The table below lists the volume per atom, Young's modulus and elastic constant C12 of 13 crystals that contain zinc. All values were calculated with PET-OMat-S in UPET.

```
crystal      structure  volume per atom (Å³)  Young's modulus (GPa)  C12 (GPa)
Ti4ZnGaC2        P-6m2                 13.87                  199.7         72
Zn2Ni3O5          R-3m                  9.72                  198.4        132
ZnPt            P4/mmm                 14.62                  169.3        100
Mn6ZnAgC2       P4/mmm                 11.73                  164.5         47
Zn5CoO6           P3m1                 12.39                  110.0        109
ZnGeAs2          I-42d                 23.55                   92.9         40
MnZn3Cd2O6        P3m1                 14.18                   85.3         82
Mg4ZnCdAs4       P-4m2                 21.12                   74.1         31
Zn2Cd3SeS4         R3m                 24.40                   55.8         38
Sc2ZnPb         P4/mmm                 21.69                   53.2         64
ZnCd2HgS4         P3m1                 24.85                   51.3         44
Zn4HgTe5           I-4                 30.86                   49.9         28
ZnCd5Te4Se2       P3m1                 33.00                   39.2         31
```

- The volume per atom and the elastic constant C12 tended to move in opposite directions: where the volume per atom was larger, the elastic constant C12 was usually lower.
- This did not hold for ZnPt and Mn6ZnAgC2. The volume per atom of ZnPt, 14.62 Å³, exceeded that of Mn6ZnAgC2, 11.73 Å³, but the elastic constant C12 of ZnPt was higher, at 100 GPa against 47 GPa.
- The elastic constant C12 was highest for Zn2Ni3O5, at 132 GPa, and lowest for Zn4HgTe5, at 28 GPa.